Here we look at 7 point defects in crystals that contain aluminium. For each one, the table gives the maximum shift of a host atom and density of states near the Fermi level as calculated with r2SCAN+D3(BJ)-ATM using the unnamed code.

```
crystal   crystal structure                                              defect  max. shift of a host atom (Å)  DOS within 0.4 eV of the Fermi level (states/eV per atom)
AlCu3                 Fm-3m  Al-on-Cu antisite (next to 8 Cu), cell of 32 atoms                          0.033                                                      0.259
ZrAl3                I4/mmm                 Al-on-Zr antisite, cell of 40 atoms                          0.077                                                      0.299
AlAg                   R-3m                        Ag vacancy, cell of 31 atoms                          0.048                                                      0.307
Al8Mo3                 C2/m          Al vacancy (site 1 of 4), cell of 32 atoms                          0.254                                                      0.324
TiTaAlC              P6_3mc                        Ti vacancy, cell of 31 atoms                          0.076                                                      0.334
ThAl2Au2             P4/nmm                 Au-on-Th antisite, cell of 30 atoms                          0.114                                                      0.401
La2Al2I            P6_3/mmc                    I interstitial, cell of 41 atoms                          2.448                                                      0.446
```

Among these crystals, the I interstitial in La2Al2I has the largest maximum shift of a host atom (2.448 Å). The smallest value, 0.033 Å, is found for the Al-on-Cu antisite in AlCu3. As a general pattern, the density of states near the Fermi level tends to be higher where the maximum shift of a host atom is larger. Some crystals may not follow it. Exceptions do occur, such as the Al-on-Zr antisite in ZrAl3 compared with the Ag vacancy in AlAg. With 0.077 Å against 0.048 Å, the Al-on-Zr antisite in ZrAl3 has the larger maximum shift of a host atom, but its density of states near the Fermi level (0.299 states/eV per atom) is lower than that of the Ag vacancy in AlAg (0.307 states/eV per atom).